For 17 crystals of space group P4/mmm that contain rhodium we calculated the mean nearest-neighbour distance and density with SevenNet-l3i5, using SevenNet. The results are collected in the table below. The mean atomic mass given in the table is derived from the composition alone and is not a result of the calculations.

| crystal | mean atomic mass (u) | mean nearest-neighbour distance (Å) | density (g/cm³) |
|---|---|---|---|
| Al4Fe2CoRh | 47.7 | 2.49 | 6.426 |
| Al4CoCu2Rh | 49.6 | 2.54 | 6.378 |
| BaSrRh2O6 | 52.7 | 2.18 | 6.639 |
| Al2NiRh | 53.9 | 2.57 | 6.878 |
| Al2CoRh | 54.0 | 2.52 | 7.055 |
| Al4CoRhRu2 | 59.0 | 2.55 | 7.467 |
| AlCu2Rh | 64.2 | 2.55 | 8.158 |
| Al2RhRu | 64.5 | 2.59 | 7.971 |
| NbNi2Rh | 78.3 | 2.67 | 9.660 |
| NbCo2Rh | 78.4 | 2.62 | 9.899 |
| CoRh | 80.9 | 2.58 | 10.740 |
| Al4CoRhIr2 | 81.8 | 2.55 | 10.251 |
| Al2PtRh | 88.0 | 2.63 | 10.308 |
| Ti2PtRh | 98.4 | 2.73 | 10.464 |
| AgRh | 105.4 | 2.73 | 10.829 |
| Ga2PtRh | 109.4 | 2.68 | 12.242 |
| La2In8Rh | 118.1 | 3.09 | 7.638 |

La2In8Rh shows the largest mean nearest-neighbour distance (3.09 Å) and BaSrRh2O6 the smallest (2.18 Å). Crystals with a higher mean atomic mass generally have a larger mean nearest-neighbour distance as well. This tendency is not without exceptions. Al4CoRhIr2 has a higher mean atomic mass than Al2RhRu (81.8 u against 64.5 u), yet its mean nearest-neighbour distance is smaller (2.55 Å against 2.59 Å).